**Crystals of space group Imma that contain selenium, computed formation energy, density and lattice parameter a**

The table holds calculated formation energy, density and lattice parameter a of 8 crystals of space group Imma that contain selenium. Method: PET-OMat-S. Program: UPET 0.3.1. The mean atomic mass is not a calculated result. It follows from the formula.

| crystal | formation energy (eV/atom) | mean atomic mass (u) | density (g/cm³) | a (Å) |
|---|---|---|---|---|
| ZrSeS | -1.45 | 67.4 | 4.4 | 7.451 |
| MgZnSe2 | -0.80 | 61.9 | 5.1 | 7.708 |
| NaBiSe2 | -0.67 | 97.5 | 6.0 | 8.406 |
| AlGaSe3 | -0.48 | 66.7 | 5.0 | 6.983 |
| Sn2SeS | -0.42 | 87.1 | 5.5 | 8.420 |
| PtSnSe4 | -0.39 | 104.9 | 6.6 | 7.562 |
| SnSeS | -0.36 | 76.6 | 4.9 | 7.519 |
| GeSeS | -0.15 | 61.2 | 4.7 | 7.051 |

Where the density is higher, the lattice parameter a is mostly larger too. Compare AlGaSe3 and ZrSeS. For AlGaSe3, the density is 5.0 g/cm³, for ZrSeS it is 4.4 g/cm³. So the density of AlGaSe3 is higher. But the lattice parameter a of AlGaSe3, 6.983 Å, is smaller than that of ZrSeS, 7.451 Å. The lattice parameter a is largest for Sn2SeS (8.420 Å) and smallest for AlGaSe3 (6.983 Å).